Surface energy relative to the bulk and H2, band gap and electron affinity of films that contain tin, calculated values

The table lists 6 films that contain tin. For each, the surface energy relative to the bulk and H2, band gap and electron affinity come from r2SCAN calculations run in VASP.

| crystal | crystal structure | film | surface energy against bulk and H2 (J/m²) | band gap (eV) | electron affinity (eV) |
|---|---|---|---|---|---|
| Si2Ge3Sn(010) | Imm2 | 6.1 Å, H-capped | 0.234 | 1.23 | 3.15 |
| Si4GeSn(010) | Imm2 | 6.0 Å, H-capped | 0.146 | 1.20 | 3.09 |
| SiSn(010) | Imm2 | 7.4 Å, H-capped | 0.225 | 1.19 | 3.65 |
| Si3Sn(100) | Pmn2_1 | 8.1 Å, H-capped | 0.167 | 1.36 | 3.46 |
| GeSn(110) | zinc blende | 10.8 Å, H-capped | 0.443 | 0.77 | 3.79 |
| Si3Ge2Sn(11-20) | P3m1 | 4.0 Å, H-capped | 0.192 | 2.30 | 2.85 |

The band gap and the electron affinity mostly run opposite: where the band gap is larger, the electron affinity tends to be smaller. An exception is Si3Sn(100): its band gap is larger than that of Si4GeSn(010) (1.36 eV against 1.20 eV), yet its electron affinity is larger (3.46 eV against 3.09 eV). GeSn(110) has the largest electron affinity in the table (3.79 eV). The smallest electron affinity belongs to Si3Ge2Sn(11-20) (2.85 eV).